# Calculated mean nearest-neighbour distance and density of crystals that contain oxygen

In the following table I have gathered the mean nearest-neighbour distance and density of 16 crystals that contain oxygen, which were obtained from SevenNet-l3i5 calculations carried out in SevenNet. The mean atomic mass is included for comparison, and it is obtained from the chemical formula rather than from the calculations.

```
crystal            structure  mean nearest-neighbour distance (Å)  mean atomic mass (u)  density (g/cm³)
YBi3Se2O4               Amm2                                 2.49                    94             8.24
LiSbSO                   R3m                                 2.40                    44             4.45
InAgSO                  P2/m                                 2.32                    68             6.13
PbSbO3      cubic perovskite                                 2.28                    75             8.38
MgZnCdO3               P-3m1                                 2.19                    42             6.24
Nd2NiO4               I4/mmm                                 2.11                    59             7.39
FeRuBi2O6                 R3                                 2.10                    67             8.72
SrMnO3              P6_3/mmc                                 2.09                    38             5.15
MgCuO2                 P-6m2                                 2.04                    30             4.44
TiSnO4                  Cmmm                                 2.00                    38             5.46
TiAlBi2O6               C2/m                                 1.99                    59             8.20
ZrTiGe2O8               C222                                 1.94                    34             4.68
Ga4CO4                Cmc2_1                                 1.90                    39             4.62
Mg3NiSi2O8            Pmc2_1                                 1.77                    23             3.53
BaAlBO3F2              P-62c                                 1.75                    33             4.27
Ba2CdB6O12               R-3                                 1.54                    31             3.97
```

Of all the crystals in the table, YBi3Se2O4 has the largest mean nearest-neighbour distance at 2.49 Å, while Ba2CdB6O12 has the smallest mean nearest-neighbour distance at 1.54 Å. Crystals with a higher mean atomic mass tend to have a larger mean nearest-neighbour distance as well, although this is a general tendency and not a strict rule. One exception can be seen when comparing Ga4CO4 with MgCuO2. Although Ga4CO4 has the higher mean atomic mass (39 u against 30 u), its mean nearest-neighbour distance of 1.90 Å is smaller than that of MgCuO2, which is 2.04 Å. The crystals FeRuBi2O6 and LiSbSO break the pattern as well, since FeRuBi2O6 combines the higher mean atomic mass of the two (67 u vs. 44 u) with a smaller mean nearest-neighbour distance (2.10 Å vs. 2.40 Å).